## Films with (10-10) faces: mean nearest-neighbour distance, surface energy and minimum direct gap

Calculations with r2SCAN in VASP gave the mean nearest-neighbour distance, surface energy and minimum direct gap of the 10 films with (10-10) faces listed here.

```
crystal             crystal structure    film  mean nearest-neighbour distance (Å)  surface energy (J/m²)  minimum direct gap (eV)
BeS(10-10)                   wurtzite  17.7 Å                                2.074                    0.6                    4.581
MgTe(10-10)                  wurtzite  11.9 Å                                2.740                    0.4                    3.077
ZnSe(10-10)                    P6_3mc   3.5 Å                                2.367                    0.3                    2.652
Mg3Zn2CdTe6(10-10)               P31m  13.4 Å                                2.679                    0.3                    2.446
AlN(10-10)                   P6_3/mmc  11.4 Å                                1.884                    2.1                    2.363
Cd2SeS(10-10)                  P6_3mc   3.7 Å                                2.491                    0.3                    2.071
CdTe(10-10)                  wurtzite  15.9 Å                                2.803                    0.2                    1.553
GaAs(10-10)                  wurtzite   6.9 Å                                2.402                    0.6                    1.523
Mg3Se2S(10-10)                  P-3m1   6.6 Å                                2.434                    1.1                    1.258
Ga6SbAs5(10-10)                  P31m  18.2 Å                                2.456                    0.6                    1.065
```

At 2.1 J/m², AlN(10-10) showed the highest surface energy of the table. CdTe(10-10) showed the lowest surface energy, at 0.2 J/m². A larger mean nearest-neighbour distance generally went together with a lower surface energy. One exception was Ga6SbAs5(10-10): its mean nearest-neighbour distance was larger than that of ZnSe(10-10) (2.456 Å against 2.367 Å), yet its surface energy was higher (0.6 J/m² against 0.3 J/m²). The comparison of MgTe(10-10) with Cd2SeS(10-10) gave another exception. MgTe(10-10) had the larger mean nearest-neighbour distance, at 2.740 Å against 2.491 Å, and yet its surface energy was higher, at 0.4 J/m² against 0.3 J/m². The 3 crystals that contain cadmium had a mean surface energy of 0.3 J/m², the others one of 0.8 J/m².